### Maximum zone-centre phonon frequency without LO shift, formation energy, minimum optical phonon frequency and volume per atom in a set of crystals of four elements

For 9 crystals of four elements, the maximum zone-centre phonon frequency without LO shift, formation energy, minimum optical phonon frequency and volume per atom were calculated with PET-MAD-S 1.6 using UPET 0.3.1, and the results are given below.

| crystal | structure | max. phonon at Γ, no LO shift (cm⁻¹) | formation energy (eV/atom) | min. optical phonon at Γ (cm⁻¹) | volume per atom (Å³) |
|---|---|---|---|---|---|
| Na2SnPbI6 | P4/mmm | 129 | -0.888 | -89 | 48.72 |
| In2Ag2SeS3 | C2 | 308 | -0.575 | 17 | 25.35 |
| LaPb2PS6 | C2/m | 361 | -0.749 | 14 | 24.06 |
| BaPd2SbP | P4mm | 257 | -0.825 | 78 | 23.46 |
| Na2PbClF6 | Fm-3m | 490 | -1.841 | -126 | 21.16 |
| InCu3PdBi | P-6m2 | 188 | 0.083 | -50 | 17.04 |
| AlGaPN | Pmm2 | 576 | -0.618 | 162 | 15.09 |
| Sr2ZrCN4 | C2/m | 695 | 0.149 | -951 | 13.77 |
| Ti4TaW3C4 | Cm | 733 | -0.571 | 130 | 12.71 |

The volume per atom ranges from 12.71 Å³ for Ti4TaW3C4 to 48.72 Å³ for Na2SnPbI6. Crystals with a higher maximum zone-centre phonon frequency without LO shift mostly have a smaller volume per atom. LaPb2PS6 and InCu3PdBi break the pattern. The maximum zone-centre phonon frequency without LO shift is 361 cm⁻¹ for LaPb2PS6 and 188 cm⁻¹ for InCu3PdBi, yet the volume per atom of LaPb2PS6, 24.06 Å³, is larger than the 17.04 Å³ of InCu3PdBi. Grouping the crystals shows that the 3 which contain lead reach a mean volume per atom of 31.31 Å³, against 17.90 Å³ for the others. The phonon frequencies are listed in the table, where imaginary frequencies are written as negative numbers. Any such value means the structure is not stable in this form.